## Calculated shear modulus and elastic constant C12 across crystals that contain cadmium

We compute the shear modulus and elastic constant C12 of 17 crystals that contain cadmium with MACE-MPA-0, using MACE, and collect the results in the table.

```
crystal      structure  shear modulus (GPa)  C12 (GPa)
In2CdTe4           I-4                12.70      18.57
Ca3Cd8           Im-3m                15.71      31.62
SrCd2SbP          P3m1                21.08      32.90
Zn2Cd4Se5S        P3m1                16.42      36.95
Cd7Se2S5           R3m                13.75      37.62
CdPbSeS            R3m                18.08      40.82
LiCdAgSiS4         I-4                17.39      42.20
SrCd2P2          P-3m1                29.30      42.84
Cd4SnTeS4          R3m                20.54      48.26
V3Cd8Pd         P4/mmm                25.40      60.75
Cd2GeO4          I-42d                13.01      70.91
ZnInCdPt          P4mm                21.63      76.33
GaCd2Ni3        P4/mmm                39.93      95.06
CdSnN2             R3m                37.48      97.32
Mg3CdO4          Pm-3m                78.44      99.15
HfTiCd2O6           R3                40.42     116.66
Ti12TlCd2Sn      P-6m2                24.29     122.31
```

The shear modulus ranges from 12.70 GPa for In2CdTe4 to 78.44 GPa for Mg3CdO4. Where the shear modulus is higher, the elastic constant C12 is usually higher too.

One exception involves SrCd2SbP and Cd2GeO4. The shear modulus of SrCd2SbP is higher (21.08 GPa against 13.01 GPa), but its elastic constant C12 is lower (32.90 GPa against 70.91 GPa). The mean shear modulus reaches 43.96 GPa among the 3 crystals that contain oxygen and 22.41 GPa among the rest.